### Calculation record: electron affinity, ionisation energy and band gap of films with (100) faces that contain sulfur

This table contains 6 films with (100) faces that contain sulfur. For each, the electron affinity, ionisation energy and band gap were calculated with PBE+D3(BJ) in VASP 6.6.1. Structural relaxation was done in advance, with PBEsol.

| crystal | crystal structure | film | electron affinity (eV) | ionisation energy (eV) | band gap (eV) |
|---|---|---|---|---|---|
| LiCuS2(100) | Pnnm | 11.7 Å | 5.205 | 5.85 | 0.646 |
| Be2Cd3TeS4(100) | I-4m2 | 7.7 Å | 3.676 | 4.38 | 0.708 |
| ZnCd4Se3S2(100) | Imm2 | 8.3 Å | 4.158 | 5.81 | 1.652 |
| Bi2SO2(100) | I4/mmm | 7.6 Å | 3.196 | 4.91 | 1.719 |
| Rb2S3(100) | Cmc2_1 | 7.4 Å | 2.750 | 4.48 | 1.729 |
| ZnCd2SeS2(100) | Imm2 | 6.1 Å | 3.941 | 5.80 | 1.858 |

Of all entries, LiCuS2(100) has the highest ionisation energy (5.85 eV) and Be2Cd3TeS4(100) the lowest ionisation energy (4.38 eV). Ordering the crystals by electron affinity shows that the ionisation energy is generally higher where the electron affinity is larger. Be2Cd3TeS4(100) and Bi2SO2(100) depart from this tendency. The electron affinity of Be2Cd3TeS4(100) is larger (3.676 eV against 3.196 eV), but its ionisation energy is lower (4.38 eV against 4.91 eV).